### Calculated volume per atom, density of states near the Fermi level and band gap for a set of crystals of two elements

The following table summarizes calculated volume per atom, density of states near the Fermi level and band gap for 7 crystals of two elements. The calculations employed r2SCAN+D3(BJ)-ATM as implemented in the unnamed code. Values of the mean atomic mass follow from the formula of each crystal and are not calculation results.

```
crystal,volume per atom (Å³),mean atomic mass (u),DOS within 0.2 eV of the Fermi level (states/eV per atom),band gap (eV)
TiS2 (I4_1/amd),19.59,37.3,0.12,0.00
CuPd (R-3m),13.26,85.0,0.44,0.00
AgPd (R-3m),15.78,107.1,0.44,0.00
TiSi (Pnma),14.56,38.0,0.27,0.00
PdPt (R-3m),14.95,150.8,1.79,0.00
MoP (WC type),14.28,63.5,0.37,0.00
AuPd (R-3m),16.06,151.7,0.60,0.00
```

For the crystals listed, the density of states near the Fermi level shows no evident dependence on the volume per atom. The volume per atom ranges from 13.26 Å³ for CuPd to 19.59 Å³ for TiS2. For CuPd 13.26 Å³, AgPd 15.78 Å³, AuPd 16.06 Å³, the volume per atom increases consistently as the varied element moves down its group.